# Crystals of space group R3: calculated band gaps

Calculations with AM05 in SIESTA 5.4.2 provide the band gaps of the 18 crystals of space group R3 compiled below. Structural relaxation preceded the calculations and was carried out with PBE. Unlike the other quantities, the mean atomic mass is obtained from the formula rather than from the calculations.

```
crystal     band gap (eV)  mean atomic mass (u)
Al5Cu5Ru2           0.000                  54.6
Li2NbSbO6           2.469                  32.5
TaNbMoP3            0.000                  77.1
AlGaO3              3.522                  28.9
ZnCdSn2O6           0.997                  51.1
MgCdSn2O6           1.483                  47.0
NaLiTa2O6           3.191                  48.8
Ru4Ge3Pb            0.000                 103.7
V3MoO6              0.000                  34.5
LuAl3O6             4.794                  35.2
TaWMoP3             0.000                  92.3
BaSrLaRuO6          0.159                  56.1
ScAlBi2O6           2.889                  58.6
Sc3AlO6             4.286                  25.8
Al3GaO6             4.434                  24.7
CdCuSn2O6           0.000                  50.9
TaMnMoP3            0.000                  70.8
AlInO3              2.158                  38.0
```

A mean band gap of 3.155 eV is found for the 7 crystals that contain aluminium, against 0.754 eV for the rest. Crystals with a larger band gap tend to have a lower mean atomic mass. ScAlBi2O6 and V3MoO6 depart from this tendency. ScAlBi2O6 has the larger band gap (2.889 eV against 0.000 eV), yet its mean atomic mass (58.6 u) is higher than that of V3MoO6 (34.5 u).